## Band gap, formation energy and density of crystals of space group P2/c

The table lists band gap, formation energy and density for 12 crystals of space group P2/c, all computed with r2SCAN in VASP.

| crystal | band gap (eV) | formation energy (eV/atom) | density (g/cm³) |
|---|---|---|---|
| NbAlO4 | 3.68 | -3.1392 | 5.078 |
| SiGeO4 | 4.20 | -2.3383 | 5.432 |
| TiSiGe | 0.00 | -0.4421 | 5.520 |
| AlAgTe2O8 | 0.00 | -1.3788 | 6.169 |
| ZrHfSi4 | 0.00 | -0.4989 | 6.497 |
| TaNbBi2O8 | 3.27 | -2.2488 | 7.210 |
| Hf2SiGeO8 | 5.58 | -3.1978 | 7.301 |
| TaBi2PO8 | 4.33 | -2.1869 | 7.303 |
| TaBi2AsO8 | 3.85 | -1.8619 | 7.387 |
| TaBi2SbO8 | 2.94 | -1.7959 | 7.425 |
| InAgW2O8 | 2.26 | -1.9857 | 7.863 |
| TaNbAs4 | 0.00 | -0.5810 | 8.752 |

TaNbAs4 has the highest density (8.752 g/cm³), NbAlO4 the lowest (5.078 g/cm³). The formation energy says little about the density here.

Some of these crystals exist only on paper, and calculations of this kind can't show which of them can be made.